The table lists the effective electron mass, effective hole mass and band gap of 8 crystals of three elements, calculated with SCAN in VASP. Prior to these calculations, the structures were relaxed with r2SCAN+D3(BJ). The mean atomic mass in the table is taken from the chemical formula, not from the calculations.

| crystal | structure | electron mass (mₑ) | hole mass (mₑ) | band gap (eV) | mean atomic mass (u) |
|---|---|---|---|---|---|
| HgPbTe2 | R3m | 0.28 | 0.40 | 0.49 | 165.7 |
| GeSn2Se6 | C2/m | 0.33 | 0.42 | 0.45 | 87.1 |
| HfPt2S6 | P-31m | 1.10 | 0.70 | 1.34 | 84.6 |
| Sn3Se4S2 | P3m1 | 0.37 | 0.63 | 0.90 | 81.8 |
| MoSeS | P6_3mc | 0.59 | 0.81 | 0.92 | 69.0 |
| MgSn5O6 | Cm | 0.33 | 0.79 | 0.90 | 59.5 |
| MgSn5O6 | P4mm | 0.37 | 1.31 | 0.56 | 59.5 |
| H3C3S | P2_1/c | 2.89 | 0.87 | 1.64 | 10.2 |

Of the crystals listed, H3C3S has the largest band gap (1.64 eV) and GeSn2Se6 the smallest band gap (0.45 eV). As a rule, though with exceptions, the crystals with a larger effective electron mass also have a larger band gap. The tendency does not hold for MgSn5O6 (P4mm) and MgSn5O6 (Cm). The effective electron mass of MgSn5O6 (P4mm) is larger, 0.37 mₑ against 0.33 mₑ, but its band gap, 0.56 eV, is smaller than that of MgSn5O6 (Cm), 0.90 eV.